Calculations with PBE, performed in GPAW 26.7.0, provide the effective hole mass and effective electron mass of the 11 crystals of space group Pm shown below. The crystal structures were relaxed beforehand with PBEsol.

```
crystal,hole mass (mₑ),electron mass (mₑ)
ZrSi2GeO8,1.721,0.669
Ta3NbO10,2.075,0.600
HgPb3SeS3,0.302,0.394
CdGeH2O4,1.528,0.259
Ga2In2SeS3,0.548,0.253
MgZn2CdS4,0.485,0.187
MgZn2CdO4,0.587,0.175
ZnAl2SnN4,0.510,0.171
MgZn2CdSe4,0.314,0.113
MgZn2CdTe4,0.267,0.102
Zn3HgSe4,0.177,0.066
```

- In most cases, a crystal with a larger effective hole mass than another also has the larger effective electron mass of the two.
- Against this tendency, the effective electron mass of MgZn2CdO4 is smaller than that of HgPb3SeS3, 0.175 mₑ as opposed to 0.394 mₑ, even though MgZn2CdO4 has the larger effective hole mass of the two (0.587 mₑ as opposed to 0.302 mₑ).
- Along MgZn2CdO4 0.175 mₑ, MgZn2CdS4 0.187 mₑ, MgZn2CdSe4 0.113 mₑ, MgZn2CdTe4 0.102 mₑ, where a single element is exchanged for the one below it in the periodic table, the effective electron mass follows no uniform direction.
- Values of the effective electron mass extend from 0.669 mₑ in the case of ZrSi2GeO8 to 0.066 mₑ in the case of Zn3HgSe4.
- Averaged over the 6 crystals that contain zinc, the effective electron mass is 0.136 mₑ. The remaining crystals give a mean of 0.435 mₑ.